We list 9 sheets that contain selenium in the table below. Each row shows the effective electron mass and layer spacing of one crystal. These values were computed with PBE+D3(BJ) in the unnamed plane-wave code.

| crystal | form | electron mass (mₑ) | layer spacing (Å) |
|---|---|---|---|
| Ga2SeS | 4 layers | 0.189 | 7.80 |
| Ga2TeSe | 3 layers | 0.139 | 8.06 |
| InSe | 2 layers | 0.154 | 8.32 |
| WSeS | 3 layers | 0.590 | 6.20 |
| ZnCd3Se4 | 3 layers | 0.184 | 4.79 |
| In2Se3 | 2 layers | 0.157 | 7.03 |
| In4TeSe2S | 2 layers | 0.167 | 8.41 |
| Hg3AsSe3SI | 2 layers | 0.234 | 4.93 |
| Bi2Sb2Te5Se | 2 layers | 0.089 | 10.04 |

In most cases, the crystal with the larger effective electron mass has the smaller layer spacing. Compare WSeS with ZnCd3Se4. The effective electron mass is larger for WSeS (0.590 mₑ against 0.184 mₑ). The layer spacing is larger for WSeS (6.20 Å against 4.79 Å). This runs against the tendency. Consider the 4 crystals that contain sulfur. Their effective electron mass has a mean of 0.295 mₑ. The other crystals have a mean effective electron mass of 0.145 mₑ. No crystal in the table has an effective electron mass above that of WSeS, which is 0.590 mₑ. None has an effective electron mass below that of Bi2Sb2Te5Se, which is 0.089 mₑ.